Collected below are 9 single layers and their minimum direct gap, electron affinity and ionisation energy, each value the result of an HSE06 calculation in VASP 6.6.1. The atoms sit where a prior relaxation with r2SCAN+rVV10 placed them.

<table>
<tr><th>crystal</th><th>minimum direct gap (eV)</th><th>electron affinity (eV)</th><th>ionisation energy (eV)</th></tr>
<tr><td>SnO</td><td>3.68</td><td>2.561</td><td>5.947</td></tr>
<tr><td>PbIF</td><td>3.64</td><td>3.955</td><td>7.168</td></tr>
<tr><td>TiGeO3</td><td>3.12</td><td>3.620</td><td>6.360</td></tr>
<tr><td>Hf2TiS6</td><td>2.09</td><td>5.165</td><td>6.753</td></tr>
<tr><td>PbBi2Te4</td><td>1.70</td><td>4.287</td><td>5.729</td></tr>
<tr><td>Tl2O</td><td>1.40</td><td>3.798</td><td>5.181</td></tr>
<tr><td>PbSb2Te4</td><td>1.32</td><td>4.230</td><td>5.357</td></tr>
<tr><td>Ge2Bi2Se5</td><td>1.14</td><td>4.773</td><td>5.855</td></tr>
<tr><td>SnSb2Te4</td><td>0.96</td><td>4.200</td><td>5.056</td></tr>
</table>

Where the ionisation energy is higher, the minimum direct gap is mostly larger too. Hf2TiS6 and SnO go against this tendency. Hf2TiS6 has the higher ionisation energy (6.753 eV against 5.947 eV), yet its minimum direct gap is smaller than that of SnO: 2.09 eV compared with 3.68 eV. Also at odds with the tendency are Ge2Bi2Se5 and Tl2O. Of the two, Ge2Bi2Se5 has the higher ionisation energy, at 5.855 eV against 5.181 eV for Tl2O, and yet its minimum direct gap of 1.14 eV is smaller than the 1.40 eV of Tl2O. SnO tops the list for minimum direct gap with 3.68 eV, while SnSb2Te4 comes last with 0.96 eV.